## Electron affinity and band gap across films that contain boron

Below are 12 films that contain boron with their electron affinity and band gap, each calculated with PBE using GPAW. All calculations use structures relaxed earlier with PBEsol.

| crystal | crystal structure | film | electron affinity (eV) | band gap (eV) |
|---|---|---|---|---|
| BN(10-10) | wurtzite | 11.0 Å | 2.59 | 3.831 |
| AlBN2(010) | Pmc2_1 | 15.0 Å | 3.13 | 2.098 |
| LiGeBO4(100) | I-4 | 11.3 Å | 3.62 | 3.563 |
| GaBSb2(11-20) | P3m1 | 7.9 Å | 4.18 | 0.381 |
| GaCu2BS4(100) | I-4 | 12.7 Å | 4.26 | 1.207 |
| B2PN(11-20) | P3m1 | 5.8 Å | 4.41 | 0.866 |
| B3AsP2(110) | – | 10 Å, As at the surface | 4.50 | 0.533 |
| BC2N(110) | P222_1 | 7.7 Å | 4.59 | 0.666 |
| B2SbAs(11-20) | R3m | 8.9 Å | 4.60 | 0.260 |
| AlB3As2P2(010) | Cm | 8.5 Å | 4.74 | 0.404 |
| BP(110) | – | 10 Å, P at the surface | 4.85 | 0.512 |
| VBS4(100) | I-4 | 5.1 Å | 5.40 | 0.471 |

VBS4(100) has the largest electron affinity in the table (5.40 eV), and BN(10-10) has the smallest (2.59 eV). Where the band gap is larger, the electron affinity is mostly smaller.

BC2N(110) runs against this: its band gap is larger than that of GaBSb2(11-20) (0.666 eV against 0.381 eV), but its electron affinity is larger (4.59 eV against 4.18 eV). Mean electron affinity: 3.68 eV for the 4 crystals that contain nitrogen, 4.52 eV for the rest.